# Table of lattice parameter c and effective hole mass for crystals of space group Imm2 that contain oxygen

Calculations with LAK in VASP give the lattice parameter c and effective hole mass of 8 crystals of space group Imm2 that contain oxygen. The table collects the results.

```
crystal     c (Å)  hole mass (mₑ)
HfTiPb2O6   5.840             0.6
ZrTiPb2O6   5.906             0.6
TiSnPb2O6   5.774             0.7
SiGeSn2O8   6.011             1.4
Ti2SiGeO8   5.826             1.6
HfSiGeSnO8  6.034             1.7
Hf2SiGeO8   6.065             1.7
Zr2SiGeO8   6.148             1.8
```

Crystals with a larger lattice parameter c tend to have a larger effective hole mass as well. The rule is not strict. Compare ZrTiPb2O6 and Ti2SiGeO8. The lattice parameter c of ZrTiPb2O6 is larger, at 5.906 Å against 5.826 Å. Yet its effective hole mass is smaller: 0.6 mₑ against 1.6 mₑ. The crystals HfTiPb2O6 and Ti2SiGeO8 have almost equal lattice parameter c (5.840 Å and 5.826 Å). Yet their effective hole mass is clearly different (0.6 mₑ and 1.6 mₑ). Whether all of these crystals can be made is not shown by such calculations. Some of them are purely theoretical.